Density of states near the Fermi level and net spin moment per atom in a set of crystals of space group P4/mmm

This table gathers calculated density of states near the Fermi level and net spin moment per atom for 6 crystals of space group P4/mmm. The calculations were done in PySCF 2.15.1 with LDA. We took the crystal structures as relaxed beforehand with PBEsol.

```
crystal    DOS within 0.2 eV of the Fermi level (states/eV per atom)  net moment per atom (μB)
FePt                                                           0.651                     1.629
FeNi                                                           0.614                     1.612
FeCu                                                           0.959                     1.329
GdIn5Rh                                                        0.317                     1.019
Ba2MnFeO6                                                      0.349                     0.679
Ag2PtIr                                                        1.191                     0.000
```

In this table the density of states near the Fermi level and the net spin moment per atom are not related in any clear way. The net spin moment per atom spans from 0.000 μB for Ag2PtIr to 1.629 μB for FePt.